Minimum direct gap, mean nearest-neighbour distance and effective electron mass of crystals that contain lead

Calculations with r2SCAN, run in GPAW, supply the minimum direct gap, mean nearest-neighbour distance and effective electron mass of the 11 crystals that contain lead in the table.

| crystal | minimum direct gap (eV) | mean nearest-neighbour distance (Å) | electron mass (mₑ) |
|---|---|---|---|
| Pb2SeS (P4/nmm) | 0.592 | 2.99 | 0.16 |
| MgPbSeS (Pmm2) | 2.090 | 2.60 | 0.44 |
| ZrSnPb2O6 (Fm-3m) | 3.004 | 2.21 | 0.29 |
| MgPb2Se3 (P-3m1) | 0.946 | 2.93 | 0.25 |
| BaPbPBr (Pmm2) | 1.203 | 2.92 | 0.59 |
| PbCl2 (rutile) | 3.527 | 2.88 | 0.62 |
| Pb2SeS (P-4m2) | 1.091 | 2.88 | 0.44 |
| HgPbSeS (Pmm2) | 1.214 | 2.69 | 0.26 |
| HfSiGePbO8 (P-1) | 1.808 | 1.87 | 0.36 |
| Sc2TiPbO6 (R32) | 2.130 | 1.97 | 1.84 |
| PbSO3 (P2_1/m) | 3.710 | 1.75 | 0.70 |

Of all entries, Pb2SeS (P4/nmm) shows the largest mean nearest-neighbour distance (2.99 Å), while PbSO3 shows the smallest (1.75 Å). Crystals with a larger minimum direct gap tend to have a smaller mean nearest-neighbour distance. PbCl2 and HfSiGePbO8 run against this trend: PbCl2 has the larger minimum direct gap (3.527 eV against 1.808 eV), yet its mean nearest-neighbour distance is larger, 2.88 Å against 1.87 Å. MgPbSeS and Sc2TiPbO6 have nearly the same minimum direct gap, 2.090 eV and 2.130 eV, but their mean nearest-neighbour distance differs clearly: 2.60 Å against 1.97 Å.